Crystals with the fcc structure: volume per atom and density

For 8 crystals with the fcc structure, the volume per atom and density were calculated at the PBE+SOC level using the unnamed plane-wave code. The results are collected in the following table.

```
crystal,volume per atom (Å³),density (g/cm³)
Hf,22,13.2
As,19,6.4
Ga,19,6.1
Ta,19,16.0
Ti,17,4.6
Al,17,2.7
W,16,18.5
Rh,14,12.2
```

The density ranges from 2.7 g/cm³ for Al to 18.5 g/cm³ for W. No clear trend connects the density with the volume per atom for these crystals. The relation used throughout is that density equals mean atomic mass over volume per atom, where u and Å³ are converted to g/cm³ by the factor 1.6605.